The table lists longitudinal speed of sound and density for 10 crystals of space group Pm, calculated with GFN1-xTB in tblite.

```
crystal     longitudinal speed of sound (km/s)  density (g/cm³)
In8As5P3                                 3.942              5.2
Ge8Sn3C                                  4.163              5.7
Ga3BiN4                                  4.358              6.8
AlGa5As5N                                4.525              4.9
AlGaIn6P8                                4.984              4.3
Si5Sn3                                   5.276              4.0
AlGaIn2P4                                5.387              3.9
AlGa3In2P6                               5.466              3.9
Al4AsP2N                                 6.350              2.8
Si4GeSnN8                                7.474              4.2
```

In most cases, the longitudinal speed of sound decreases as the density increases. One exception is Si4GeSnN8 compared with AlGaIn2P4: its density is higher (4.2 g/cm³ against 3.9 g/cm³), but its longitudinal speed of sound is higher (7.474 km/s against 5.387 km/s). Of the crystals listed, Si4GeSnN8 has the highest longitudinal speed of sound (7.474 km/s) and In8As5P3 the lowest longitudinal speed of sound (3.942 km/s).